# Results: electron affinity and mean nearest-neighbour distance of films with (110) faces that contain phosphorus

For 18 films with (110) faces that contain phosphorus, the electron affinity and mean nearest-neighbour distance were computed with PBE using VASP, and the results are collected in the following table.

```
crystal,crystal structure,film,electron affinity (eV),mean nearest-neighbour distance (Å)
BP(110),zinc blende,8.0 Å,5.12,1.93
MgGeP2(110),I-42d,6.2 Å,4.68,2.35
ZnGeP2(110),I-42d,7.8 Å,4.61,2.32
Ga5Sb3P2(110),–,"11 Å, P at the surface",4.59,2.53
Ga3Sb2P(110),–,"13 Å, P at the surface",4.49,2.55
In3As2P(110),–,"13 Å, P at the surface",4.49,2.62
AlP(110),zinc blende,15.6 Å,4.45,2.36
In2SbP(110),–,"9 Å, P at the surface",4.40,2.67
LuScP2(110),P4/mmm,10.9 Å,4.21,2.67
InP(110),zinc blende,12.6 Å,4.19,2.56
Li5Zn7Cu2P7(110),–,"14 Å, Cu at the surface",4.10,2.44
In3AsP2(110),–,"13 Å, As at the surface",4.06,2.57
Li5Zn7Ag2P7(110),–,"14 Å, Ag at the surface",3.96,2.47
ScPO4(110),I4_1/amd,7.1 Å,3.77,1.66
Ga2InP3(110),Cmc2_1,7.8 Å,3.67,2.37
Ga2AsP(110),Pmc2_1,3.4 Å,3.45,2.35
LiZnP(110),–,"14 Å, Li at the surface",2.99,2.45
LiPN2(110),I-42d,4.8 Å,2.85,1.69
```

Within this set, the electron affinity cannot be inferred from the mean nearest-neighbour distance in any clear way. A comparison of ScPO4(110) and LiPN2(110) shows that a similar mean nearest-neighbour distance (1.66 Å, 1.69 Å) does not imply a similar electron affinity (3.77 eV, 2.85 eV).